Listed below are 17 crystals of space group Cmcm together with their longitudinal speed of sound and minimum optical phonon frequency, as calculated with PBEsol using the unnamed code.

```
crystal   longitudinal speed of sound (km/s)  min. optical phonon at Γ (cm⁻¹)
Si                                       8.1                               55
Li2CrO4                                  5.6                               92
BaInIO2                                  3.2                               50
Ti3Ru                                    6.0                              124
ThRbCuS3                                 3.3                               42
Ba2SrO3                                  4.5                               87
NbV2C                                    7.9                              177
ScZnCu                                   5.1                               86
CsAg2I3                                  1.9                               17
KAg2I3                                   2.1                               21
NiMoO4                                   5.2                              112
RbAg2I3                                  2.0                               19
Rh2W                                     5.9                              139
CaRuO3                                   7.1                               90
TiV2C                                    8.1                              186
TiNb2N3                                  8.8                              177
ZrSn2                                    4.5                               73
```

The highest minimum optical phonon frequency in the table belongs to TiV2C (186 cm⁻¹), the lowest to CsAg2I3 (17 cm⁻¹). The longitudinal speed of sound and the minimum optical phonon frequency tend to rise together: where the longitudinal speed of sound is higher, the minimum optical phonon frequency is mostly higher too. The trend does not hold for Si and NiMoO4. Although the longitudinal speed of sound of Si is higher, at 8.1 km/s compared with 5.2 km/s, its minimum optical phonon frequency is lower: 55 cm⁻¹ against 112 cm⁻¹. When one element is exchanged for the next member further down its group, as in KAg2I3 21 cm⁻¹, RbAg2I3 19 cm⁻¹, CsAg2I3 17 cm⁻¹, the minimum optical phonon frequency drops each time.